The calculations used r2SCAN in VASP 6.6.1 and cover 12 point defects in crystals that contain oxygen. For each, the table gives the gap between filled and empty levels, maximum shift of a host atom and outward shift of the neighbours.

| crystal | crystal structure | defect | gap between filled and empty levels (eV) | max. shift of a host atom (Å) | mean outward shift of neighbours (Å) |
|---|---|---|---|---|---|
| SiGeO4 | Pc | Si-on-Ge antisite, cell of 24 atoms | 5.33 | 0.2 | -0.126 |
| ZrHfGe2O8 | I-4 | Hf-on-Ge antisite (site 1 of 2), cell of 24 atoms | 4.85 | 0.2 | 0.178 |
| LiHO | – | O vacancy, sheet, cell of 23 atoms | 4.02 | 1.0 | -1.018 |
| BAsO4 | I-4 | As-on-B antisite, cell of 30 atoms | 3.33 | 0.8 | 0.293 |
| Mg3ZnO4 | Pm-3m | O vacancy (next to 4 Mg and 2 Zn), cell of 31 atoms | 2.58 | 0.3 | -0.040 |
| YTaSi2O8 | I-4m2 | Si vacancy (site 2 of 2), cell of 35 atoms | 2.44 | 0.5 | -0.240 |
| Ga2CdO4 | spinel | O vacancy, cell of 27 atoms | 1.07 | 0.6 | -0.101 |
| Y2TaNbO8 | C2 | Nb-on-Y antisite (site 2 of 2), cell of 24 atoms | 0.37 | 0.1 | -0.055 |
| In2CdO4 | spinel | Cd vacancy, cell of 27 atoms | 0.33 | 0.1 | 0.114 |
| La2O3 | Ia-3 | La vacancy (site 1 of 2), cell of 39 atoms | 0.00 | 0.8 | 0.475 |
| MnCO3 | R-3c | Mn vacancy, cell of 39 atoms | 0.00 | 0.3 | 0.228 |
| KTaO3 | cubic perovskite | K vacancy, cell of 34 atoms | 0.00 | 0.0 | 0.028 |

The O vacancy in LiHO shows the largest maximum shift of a host atom, 1.0 Å. At the other end, the K vacancy in KTaO3 has the smallest maximum shift of a host atom, 0.0 Å. The gap between filled and empty levels does not follow the maximum shift of a host atom in any clear way here.